Below are the density of states near the Fermi level and change in volume per atom of 11 point defects in crystals that contain aluminium, all calculated with r2SCAN+rVV10 in the unnamed plane-wave code.

```json
[
  {"crystal": "AlRu", "crystal structure": "CsCl type", "defect": "Mo-doped, cell of 32 atoms", "DOS within 0.4 eV of the Fermi level (states/eV per atom)": 0.60, "change in volume (%)": 1.17},
  {"crystal": "Al3CoNi2", "crystal structure": "P-3m1", "defect": "Sn-doped, cell of 36 atoms", "DOS within 0.4 eV of the Fermi level (states/eV per atom)": 0.56, "change in volume (%)": 1.77},
  {"crystal": "Ba10Al10InBi", "crystal structure": "Pmm2", "defect": "10% Y", "DOS within 0.4 eV of the Fermi level (states/eV per atom)": 0.47, "change in volume (%)": -1.87},
  {"crystal": "CaAl2Ni3", "crystal structure": "P6/mmm", "defect": "Ba-doped, cell of 36 atoms", "DOS within 0.4 eV of the Fermi level (states/eV per atom)": 0.42, "change in volume (%)": 1.91},
  {"crystal": "Al", "crystal structure": "hcp", "defect": "3.12% In", "DOS within 0.4 eV of the Fermi level (states/eV per atom)": 0.37, "change in volume (%)": 2.09},
  {"crystal": "Al3Ni", "crystal structure": "Cmmm", "defect": "25% Pd", "DOS within 0.4 eV of the Fermi level (states/eV per atom)": 0.37, "change in volume (%)": 2.14},
  {"crystal": "ZnAlCu12Bi2", "crystal structure": "P-6m2", "defect": "16.7% Pb", "DOS within 0.4 eV of the Fermi level (states/eV per atom)": 0.28, "change in volume (%)": -0.60},
  {"crystal": "Al3Cu2", "crystal structure": "P-3m1", "defect": "Zn-doped, cell of 30 atoms", "DOS within 0.4 eV of the Fermi level (states/eV per atom)": 0.24, "change in volume (%)": 1.03},
  {"crystal": "Al5Mo", "crystal structure": "P6_322", "defect": "25% Mn", "DOS within 0.4 eV of the Fermi level (states/eV per atom)": 0.22, "change in volume (%)": -1.66},
  {"crystal": "AlCuPt2", "crystal structure": "P4/mmm", "defect": "Ag-doped, cell of 32 atoms", "DOS within 0.4 eV of the Fermi level (states/eV per atom)": 0.20, "change in volume (%)": 1.32},
  {"crystal": "AlPd", "crystal structure": "P2_13", "defect": "Au-doped, cell of 32 atoms", "DOS within 0.4 eV of the Fermi level (states/eV per atom)": 0.20, "change in volume (%)": 0.61}
]
```

No clear link shows up between the change in volume per atom and the density of states near the Fermi level in this set.